ABINIT calculations at the PBE level gave the formation energy, maximum zone-centre phonon frequency without LO shift and lattice parameter a of the 10 crystals of space group P3m1 that contain nitrogen listed here.

```
crystal    formation energy (eV/atom)  max. phonon at Γ, no LO shift (cm⁻¹)   a (Å)
GaInN2                         −0.105                                   624  3.3982
Ga3P2N                         −0.224                                   553  3.6924
MgSnN2                         −0.230                                   646  3.4554
B2PN                           −0.246                                   954  2.8965
MgGeN2                         −0.381                                   803  3.2415
Al3P2N                         −0.594                                   659  3.6349
Al2PN                          −0.682                                   634  3.4880
GaAlN2                         −0.926                                   688  3.1731
ScAl2InN4                      −0.983                                   771  3.3323
YScInN3                        −1.071                                   573  3.3579
```

B2PN has the highest maximum zone-centre phonon frequency without LO shift in the table (954 cm⁻¹), and Ga3P2N has the lowest (553 cm⁻¹). Where the maximum zone-centre phonon frequency without LO shift is higher, the lattice parameter a is mostly smaller. Al3P2N runs against this: its maximum zone-centre phonon frequency without LO shift is higher than that of YScInN3 (659 cm⁻¹ against 573 cm⁻¹), but its lattice parameter a is larger (3.6349 Å against 3.3579 Å).